For 16 crystals of the CdI2 type, lattice parameter c and volume per atom were calculated with SevenNet-l3i5, using SevenNet 0.13.0. The results are collected below.

| crystal | c (Å) | volume per atom (Å³) |
|---|---|---|
| MnFe2 | 2.416 | 11.2 |
| V2Mn | 2.558 | 12.6 |
| Al2Re | 2.599 | 14.1 |
| Al2Mo | 2.674 | 15.2 |
| Ti2O | 4.808 | 12.3 |
| Ta2N | 4.871 | 13.6 |
| NiSi2 | 5.383 | 13.1 |
| Co2Ru | 6.197 | 12.1 |
| NiPt2 | 6.468 | 14.2 |
| CuPt2 | 6.525 | 14.4 |
| Ir2Ru | 6.681 | 14.3 |
| Al2Si | 6.760 | 15.7 |
| Pt2Ru | 6.776 | 15.1 |
| PdPt2 | 6.869 | 15.6 |
| Pt2Rh | 6.915 | 15.4 |
| MgAl2 | 7.085 | 18.6 |

Crystals with larger lattice parameters c mostly have larger volumes per atom as well. The trend does not always hold. Co2Ru has a larger lattice parameter c than Al2Re (6.197 Å against 2.599 Å), yet its volume per atom is smaller: 12.1 Å³ compared with 14.1 Å³.